### Computed maximum atomic spin moment and defect formation energy for a set of point defects in crystals that contain iodine

This table gives calculated maximum atomic spin moment and defect formation energy for 7 point defects in crystals that contain iodine. The method is r2SCAN+D3(BJ), and the program is VASP 6.6.1.

```
crystal	crystal structure	defect	max. spin moment of an atom (μB)	defect formation energy (eV)
BiSI	Pnma	Bi-on-S antisite, cell of 24 atoms	0.18	2.11
SbSI	Pnma	Sb-on-S antisite, cell of 24 atoms	0.16	1.85
Cd2I3Cl	R-3m	Cd vacancy (next to 2 Cl and 4 I), cell of 23 atoms	0.31	3.98
Mg3ICl5	P31m	Cu interstitial, cell of 28 atoms	0.26	3.81
BiI	C2/m	I vacancy (site 1 of 2), cell of 23 atoms	0.15	1.33
ZrI2Cl2	P2/c	Cl vacancy, cell of 29 atoms	0.52	3.99
BiTeI	P3m1	Bi vacancy, cell of 26 atoms	0.41	3.44
```

The highest defect formation energy belongs to the Cl vacancy in ZrI2Cl2 (3.99 eV), the lowest defect formation energy to the I vacancy in BiI (1.33 eV). In general, the defect formation energy is higher where the maximum atomic spin moment is larger, though not in every case. The Bi vacancy in BiTeI and the Cd vacancy in Cd2I3Cl go against the tendency. With 0.41 μB against 0.31 μB, the maximum atomic spin moment of the Bi vacancy in BiTeI is larger, while its defect formation energy, 3.44 eV, is lower than that of the Cd vacancy in Cd2I3Cl, 3.98 eV. Among the 3 crystals that contain chlorine, the mean defect formation energy is 3.93 eV. The other crystals give a mean of 2.18 eV. The energies below are for neutral defects, measured against the pure elements as the source and sink of atoms.